The table below lists the minimum direct gaps of 9 crystals that contain hafnium, calculated with WC in FLEUR MaX-R8.1. These calculations start from structures that had already been relaxed with LDA. The mean atomic mass in the table is not a calculated result but follows directly from the chemical formula.

```
crystal           mean atomic mass (u)  minimum direct gap (eV)
BaSrHf2O6 (Amm2)                    68                      3.8
HfGeO4 (I-4m2)                      53                      3.6
HfO2 (P2_1/c)                       70                      4.1
BaHf2PbO6 (Amm2)                    80                      3.9
ZrHfO4 (P-4m2)                      56                      4.4
ZrHfO4 (Pmmn)                       56                      4.2
Sr2HfSnO6 (I4/m)                    57                      4.5
HfO2 (fluorite)                     70                      3.8
Li2HfMoO6 (R-3)                     38                      2.5
```

No clear trend links the mean atomic mass to the minimum direct gap across this set. Of the crystals listed, Sr2HfSnO6 has the largest minimum direct gap (4.5 eV) and Li2HfMoO6 the smallest (2.5 eV).

The calculations cannot confirm that all of these crystals can be made. Some have so far been described only on paper.